**Crystals that contain gold: formation energy, volume per atom and density**

For 10 crystals that contain gold, I calculated formation energy, volume per atom and density with PBE in VASP, and the table collects them. Mean atomic masses are taken from the formulas rather than calculated.

```
crystal       structure  mean atomic mass (u)  formation energy (eV/atom)  volume per atom (Å³)  density (g/cm³)
Li2AuF3          I4/mmm                    45                      −1.872                  13.8            5.379
AlAuPt10P2         Pmmm                   160                      −0.390                  15.6           16.962
Au5Sn               R32                   184                      −0.050                  18.9           16.162
InAu4As           F-43m                   163                       0.095                  20.3           13.335
In3CuAu2PdSn       Pmm2                   128                      −0.213                  20.4           10.428
KAu5             P6/mmm                   171                      −0.234                  22.1           12.826
In2Au2Bi           P3m1                   167                      −0.124                  25.7           10.757
AuP2I              Pmma                    96                       0.081                  25.9            6.173
K2Au2GeSe4         Fddd                    96                      −0.642                  29.8            5.335
Au2PTe3I2            Pm                   133                      −0.079                  30.6            7.193
```

Of all entries, AlAuPt10P2 shows the highest density, 16.962 g/cm³, and K2Au2GeSe4 the lowest, 5.335 g/cm³. Mostly, the crystals with a higher density also show a higher mean atomic mass. AlAuPt10P2 goes against this: its density is higher than that of KAu5 (16.962 g/cm³ against 12.826 g/cm³), yet its mean atomic mass is lower, 160 u against 171 u. The reason KAu5 is less dense than AlAuPt10P2 despite its heavier atoms is the volume per atom, 22.1 Å³ for KAu5 against 15.6 Å³ for AlAuPt10P2. Since density is mass divided by that volume, the larger volume wins.